**Table of maximum zone-centre phonon frequency without LO shift and mean nearest-neighbour distance for crystals with the cubic perovskite structure**

The table holds 10 crystals with the cubic perovskite structure with their maximum zone-centre phonon frequency without LO shift and mean nearest-neighbour distance, all calculated with PET-MAD-S 1.6 using UPET.

```
crystal  max. phonon at Γ, no LO shift (cm⁻¹)  mean nearest-neighbour distance (Å)
RbHgCl3                                 234.8                               2.8638
SrNbO3                                  639.0                               2.1867
KPtF3                                   453.9                               2.3378
BaCuF3                                  366.2                               2.2830
KCdF3                                   454.7                               2.3692
NaMoC3                                  488.5                               2.2017
TlPbI3                                   93.1                               3.3901
CaLiF3                                  593.4                               2.0013
KNbO3                                   445.4                               2.1667
KTaO3                                   486.5                               2.1624
```

As a rough rule, a larger mean nearest-neighbour distance comes with a lower maximum zone-centre phonon frequency without LO shift in these crystals. I note SrNbO3 as an exception. Against KTaO3, it has the larger mean nearest-neighbour distance (2.1867 Å against 2.1624 Å), while its maximum zone-centre phonon frequency without LO shift is higher (639.0 cm⁻¹ against 486.5 cm⁻¹). KCdF3 and BaCuF3 likewise do not fit. I get a larger mean nearest-neighbour distance for KCdF3 (2.3692 Å) than for BaCuF3 (2.2830 Å), and still the maximum zone-centre phonon frequency without LO shift of KCdF3 (454.7 cm⁻¹) is higher than that of BaCuF3 (366.2 cm⁻¹). I get the smallest mean nearest-neighbour distance for CaLiF3 (2.0013 Å) and the largest mean nearest-neighbour distance for TlPbI3 (3.3901 Å).